**Crystals of two elements: elastic constant C12 and basal-plane thermal expansion coefficient at 300 K**

The following table covers 11 crystals of two elements. Their elastic constant C12 and basal-plane thermal expansion coefficient at 300 K are not measured values but results of PET-OMAD-S calculations that I carried out with UPET.

| crystal | structure | C12 (GPa) | basal-plane thermal expansion coefficient at 300 K (×10⁻⁶/K) |
|---|---|---|---|
| InSb | wurtzite | 34.06 | -2.96 |
| BP | wurtzite | 80.84 | 1.88 |
| MoSi2 | I4/mmm | 110.61 | 7.32 |
| ScAg2 | I4/mmm | 101.21 | 12.12 |
| WC | WC type | 190.72 | 3.84 |
| WMo | P4/nmm | 200.16 | 5.23 |
| WSi2 | I4/mmm | 120.57 | 6.94 |
| IrRu2 | CdI2 type | 183.12 | 6.89 |
| NiTe | NiAs type | 85.52 | 11.22 |
| BeO | P4_2/mnm | 148.82 | 0.50 |
| BaGe2 | CdI2 type | 25.80 | 22.78 |

At 200.16 GPa, the elastic constant C12 of WMo is the highest in the set. The lowest elastic constant C12 belongs to BaGe2, with 25.80 GPa. I find no clear connection between the elastic constant C12 and the basal-plane thermal expansion coefficient at 300 K of these crystals.